## Formation energy and volume per atom of crystals that contain hafnium

The table below lists the formation energy and volume per atom of 7 crystals that contain hafnium, as calculated with r2SCAN in VASP. The mean atomic mass is included for reference. It is derived from the formula, not from the calculations.

| crystal | formation energy (eV/atom) | volume per atom (Å³) | mean atomic mass (u) |
|---|---|---|---|
| Hf2Ti5N7 (C2/m) | −1.964 | 10.19 | 50 |
| HfTi2WO8 (C2/m) | −3.098 | 11.19 | 49 |
| Zr4Hf2C3N3 (Cm) | −1.611 | 12.37 | 67 |
| Zr7HfC6N2 (C2/m) | −1.363 | 12.76 | 57 |
| HfTiSi2Ge2 (P2) | −0.427 | 15.89 | 71 |
| HfSi2 (fluorite) | 0.294 | 20.20 | 78 |
| ZrHfSnS6 (P3m1) | −1.006 | 21.47 | 65 |

A tendency can be seen in the table: a larger volume per atom mostly comes with a higher formation energy. An exception is HfTi2WO8. Its volume per atom of 11.19 Å³ exceeds the 10.19 Å³ of Hf2Ti5N7, but its formation energy, −3.098 eV/atom, is lower than that of Hf2Ti5N7, −1.964 eV/atom. The 3 crystals that contain nitrogen have a mean volume per atom of 11.77 Å³, while the others have one of 17.19 Å³.

These calculations do not determine whether every crystal listed can be made. Several exist only on paper.